Computed minimum direct gaps across crystals that contain silicon

Below are the minimum direct gaps for 14 crystals that contain silicon, calculated with PBEsol as implemented in Quantum ESPRESSO. The geometries used here come from an earlier relaxation with LDA. The mean atomic mass column comes straight from the chemical formula rather than from the calculations.

<table>
<tr><th>crystal</th><th>minimum direct gap (eV)</th><th>mean atomic mass (u)</th></tr>
<tr><td>SiGe2 (Pmn2_1)</td><td>0.448</td><td>57.78</td></tr>
<tr><td>Si3Ge5 (R3m)</td><td>0.574</td><td>55.93</td></tr>
<tr><td>Si7Ge (R3m)</td><td>1.299</td><td>33.65</td></tr>
<tr><td>Si9Ge (R3m)</td><td>1.396</td><td>32.54</td></tr>
<tr><td>Si4GeC5 (R3m)</td><td>2.583</td><td>24.50</td></tr>
<tr><td>Si2GeN4 (R3m)</td><td>2.660</td><td>26.40</td></tr>
<tr><td>Zr3SiO8 (Pmm2)</td><td>3.075</td><td>35.81</td></tr>
<tr><td>Si3Ge3N8 (R3)</td><td>3.230</td><td>29.59</td></tr>
<tr><td>SiC (wurtzite)</td><td>3.883</td><td>20.05</td></tr>
<tr><td>Si2GeN4 (P2_1/m)</td><td>3.944</td><td>26.40</td></tr>
<tr><td>Si3N4 (P6_3/m)</td><td>4.431</td><td>20.04</td></tr>
<tr><td>SiO2 (rutile)</td><td>5.659</td><td>20.03</td></tr>
<tr><td>SiO2 (C222_1)</td><td>5.688</td><td>20.03</td></tr>
<tr><td>SiO2 (Ima2)</td><td>6.012</td><td>20.03</td></tr>
</table>

The minimum direct gap spans from 0.448 eV for SiGe2 up to 6.012 eV for SiO2 (Ima2). The mean atomic mass and the minimum direct gap broadly run against each other here: where the first is higher, the second is usually smaller. One pair that goes against the trend is Si3Ge3N8 and Si4GeC5. The mean atomic mass is 29.59 u for Si3Ge3N8 and 24.50 u for Si4GeC5, while the minimum direct gap is 3.230 eV and 2.583 eV, so the minimum direct gap of Si3Ge3N8 is larger despite its higher mean atomic mass. Averaged over the 8 entries that contain germanium, the minimum direct gap is 2.017 eV, while the remaining crystals average 4.791 eV.